Table 1 lists the mean nearest-neighbour distance and surface energy of 15 films with (11-20) faces, calculated at the PET-OMat-S+D3(BJ) level with UPET 0.3.1.

```
crystal,crystal structure,film,mean nearest-neighbour distance (Å),surface energy (J/m²)
AlIn3P4(11-20),P3m1,6.1 Å,2.464,0.81
Al2Ga3P5(11-20),R3m,3.9 Å,2.306,0.89
AlGaO3(11-20),R-3,7.4 Å,1.852,1.93
In3SbP2(11-20),P3m1,4.4 Å,2.569,0.54
SiPbC2(11-20),P3m1,3.4 Å,1.875,1.20
MgZn3O4(11-20),P3m1,4.9 Å,1.917,1.35
MgCdSe2(11-20),P3m1,6.5 Å,2.557,0.52
AlGaCu2O4(11-20),P-3m1,7.4 Å,1.851,1.49
InSb(11-20),wurtzite,4.6 Å,2.820,0.46
ZrRuN2(11-20),R-3m,8.3 Å,2.139,3.24
In2AsP(11-20),R3m,4.3 Å,2.544,0.61
ZnHg2SeS2(11-20),P3m1,8.3 Å,2.437,0.32
CdTe(11-20),wurtzite,9.3 Å,2.793,0.32
Ga2In3As5(11-20),R3m,6.3 Å,2.537,0.69
K5BrCl4(11-20),R-3m,4.6 Å,3.016,0.32
```

The mean nearest-neighbour distance ranges from 1.851 Å for AlGaCu2O4(11-20) to 3.016 Å for K5BrCl4(11-20). With few exceptions, the mean nearest-neighbour distance is smaller where the surface energy is higher. One departure from this trend involves In3SbP2(11-20) and ZnHg2SeS2(11-20): although the surface energy of In3SbP2(11-20) is higher (0.54 J/m² versus 0.32 J/m²), its mean nearest-neighbour distance, 2.569 Å, is larger than that of ZnHg2SeS2(11-20), 2.437 Å. A further exception is ZrRuN2(11-20) compared with SiPbC2(11-20): its surface energy is higher (3.24 J/m² against 1.20 J/m²), yet its mean nearest-neighbour distance is larger (2.139 Å against 1.875 Å).